The table lists bulk modulus and maximum atomic spin moment for 9 crystals that contain magnesium, calculated with PBEsol in VASP 6.6.1.

```
crystal	structure	bulk modulus (GPa)	max. spin moment of an atom (μB)
MgTiPt2	P4/mmm	159	0.239
MgRu2	cubic Laves	181	0.420
MgCuO2	P-4m2	126	0.546
Mg4VN4	P-43m	133	0.970
MgVO3	Cmcm	118	0.992
MgNi3O4	Pm-3m	208	1.251
TmMg3	Cu3Au type	34	1.289
MgCoF4	Cmmm	109	2.684
MgMn3Te4	P-43m	42	4.293
```

The bulk modulus and the maximum atomic spin moment tend to move in opposite directions across the table. Compare MgNi3O4 with MgCuO2: bulk modulus 208 GPa and 126 GPa, maximum atomic spin moment 1.251 μB and 0.546 μB. Here the higher bulk modulus comes with the larger maximum atomic spin moment. MgMn3Te4 has the largest maximum atomic spin moment in the table, 4.293 μB, and MgTiPt2 the smallest, 0.239 μB.